### Crystals of space group Pm that contain arsenic: calculated lattice parameter b, density, band gap and lattice parameter a

We calculated the lattice parameter b, density, band gap and lattice parameter a of 11 crystals of space group Pm that contain arsenic with PBE+D4 in CP2K, and the table collects the results.

| crystal | b (Å) | density (g/cm³) | band gap (eV) | a (Å) |
|---|---|---|---|---|
| In6As5P | 4.3139 | 5.348 | 0.0 | 7.460 |
| GaIn7As8 | 4.2960 | 5.441 | 0.0 | 7.449 |
| GaSb7As8 | 4.0237 | 6.421 | 0.0 | 7.406 |
| Al3GaSb2AsP | 4.1411 | 4.131 | 0.3 | 7.158 |
| Al7GaAs8 | 4.0174 | 3.886 | 1.5 | 6.957 |
| GaInSbAs | 4.3254 | 5.494 | 0.0 | 6.133 |
| Al4Sb2AsP | 4.1428 | 3.787 | 0.7 | 5.824 |
| Ga3InAs2P2 | 4.0149 | 4.859 | 0.7 | 5.683 |
| CsLaAl2As2 | 4.0900 | 3.876 | 0.3 | 5.616 |
| KLaAl2As2 | 4.0486 | 3.409 | 0.2 | 5.614 |
| RbLaAl2As2 | 4.0564 | 3.637 | 0.2 | 5.607 |

In6As5P has the largest lattice parameter a in the table, 7.460 Å, and RbLaAl2As2 the smallest, 5.607 Å. Crystals with a larger lattice parameter a mostly have a higher density as well.

For In6As5P and GaSb7As8, the lattice parameter a is 7.460 Å and 7.406 Å, and the density is 5.348 g/cm³ and 6.421 g/cm³. Here the crystal with the larger lattice parameter a has the lower density, against the tendency. A second case of this kind involves Al3GaSb2AsP and GaInSbAs. Here Al3GaSb2AsP has the larger lattice parameter a (7.158 Å versus 6.133 Å), and still the density of Al3GaSb2AsP, 4.131 g/cm³, is lower than that of GaInSbAs, 5.494 g/cm³. Along KLaAl2As2 5.614 Å, RbLaAl2As2 5.607 Å, CsLaAl2As2 5.616 Å, where one element is replaced by the next in its group, the lattice parameter a follows no steady direction. With lattice parameters a of 5.683 Å and 5.614 Å, Ga3InAs2P2 and KLaAl2As2 are almost equal in this respect. Their densities, 4.859 g/cm³ and 3.409 g/cm³, are not. PBE+D4 usually underestimates band gaps compared with measurement.